We used VASP 6.6.1 with r2SCAN to calculate the gap between filled and empty levels and maximum atomic spin moment of 7 vanadium-doped crystals, and the table summarizes what came out. Before the calculations, the structures were relaxed with a different method, PBE.

```
crystal     crystal structure                                                               defect  gap between filled and empty levels (eV)  max. spin moment of an atom (μB)
Cu2ZnSnSe4              I-42m                                            V-doped, cell of 32 atoms                                     0.000                               1.6
Ti2Pt2SiGe                R3m  V-doped, −0.8% biaxial strain in the (0001) plane, cell of 24 atoms                                     0.000                               1.5
TiSiO4                   Pnc2                                            V-doped, cell of 24 atoms                                     0.872                               1.0
Si2GeN4                 I-42d                                            V-doped, cell of 28 atoms                                     0.536                               1.0
Li6Hf2O7                 C2/c                                            V-doped, cell of 30 atoms                                     0.826                               1.0
Ge3N4                  P6_3/m                                            V-doped, cell of 28 atoms                                     0.639                               1.0
Li2Si2O5                 Ccc2                                            V-doped, cell of 36 atoms                                     1.128                               1.0
```

The mean gap between filled and empty levels is 0.942 eV among the 3 crystals that contain oxygen and 0.294 eV among those that do not. There is a general tendency for the maximum atomic spin moment to be smaller where the gap between filled and empty levels is larger.